### Crystals that contain phosphorus: shear modulus and elastic constant C44

This table covers 15 crystals that contain phosphorus. Its columns give the shear modulus and elastic constant C44. The numbers come from PET-OMAD-S calculations run in UPET.

| crystal | shear modulus (GPa) | C44 (GPa) |
|---|---|---|
| NaTi2PC (P4mm) | 20.2 | 8 |
| TaNb2P3 (I4/mmm) | 49.2 | 15 |
| CdRuBiP (R3m) | 12.6 | 15 |
| Ca6BiPCl6 (P4/mmm) | 24.1 | 17 |
| In5Sb4P (R3m) | 20.4 | 18 |
| In6Sb4AsP (P3m1) | 21.4 | 19 |
| AlIn2Sb2P (P3m1) | 24.1 | 21 |
| Al2InAs2P (P3m1) | 33.5 | 29 |
| AlP (wurtzite) | 40.2 | 33 |
| AlGa3P4 (R3m) | 44.3 | 39 |
| BaIr2P2 (I4/mmm) | 55.8 | 39 |
| Ga2InAsP2 (I-4m2) | 34.4 | 45 |
| Al3InP4 (I-42m) | 37.9 | 50 |
| Ga4AsP3 (I-42m) | 42.9 | 57 |
| Zr3PC (R3c) | 68.8 | 90 |

Now compare the shear modulus with the elastic constant C44. Crystals with a higher shear modulus mostly have a higher elastic constant C44 as well. This is a tendency, not a strict rule. Here is one exception. The shear modulus of TaNb2P3 is 49.2 GPa, and that of Al2InAs2P is 33.5 GPa. So TaNb2P3 has the higher shear modulus. But the elastic constant C44 of TaNb2P3 is lower: 15 GPa, compared with 29 GPa for Al2InAs2P. Some crystals contain antimony. There are 3 of them. On average, their shear modulus is 22.0 GPa. For the others, the average is 38.7 GPa.